### Band gap and volume per atom in a set of crystals of space group P2_1/c

Below are band gap and volume per atom for 11 crystals of space group P2_1/c. They come from calculations with vdW-DF-C09, carried out in SIESTA. These results say nothing about whether every one of these crystals can actually be made, and some are known only from calculations.

```
crystal    band gap (eV)  volume per atom (Å³)
HfO2               3.995                  11.4
BiSe               0.000                  30.2
Na2CuF4            0.519                  12.2
ZrO2               3.633                  11.6
Ca2ZnWO6           3.111                  11.6
Ba2TaBiO6          0.000                  15.7
Ca2TaBiO6          0.265                  13.9
Ag3O4              0.000                  12.7
Sr2ZnWO6           3.006                  12.4
TiO2               2.129                   9.6
Sr2TaBiO6          0.000                  14.9
```

In most pairs of crystals, the one with the larger band gap has the smaller volume per atom. For ZrO2 and TiO2 the order is different: ZrO2 has the larger band gap (3.633 eV versus 2.129 eV), while its volume per atom (11.6 Å³) is larger than that of TiO2 (9.6 Å³). BiSe has the largest volume per atom here, at 30.2 Å³, and TiO2 the smallest, at 9.6 Å³. Among the 4 crystals that contain bismuth, the mean volume per atom is 18.7 Å³, compared with 11.6 Å³ for the remaining ones. For TiO2 9.6 Å³, ZrO2 11.6 Å³, HfO2 11.4 Å³, only one element changes, moving down a group, but the volume per atom does not follow a single direction.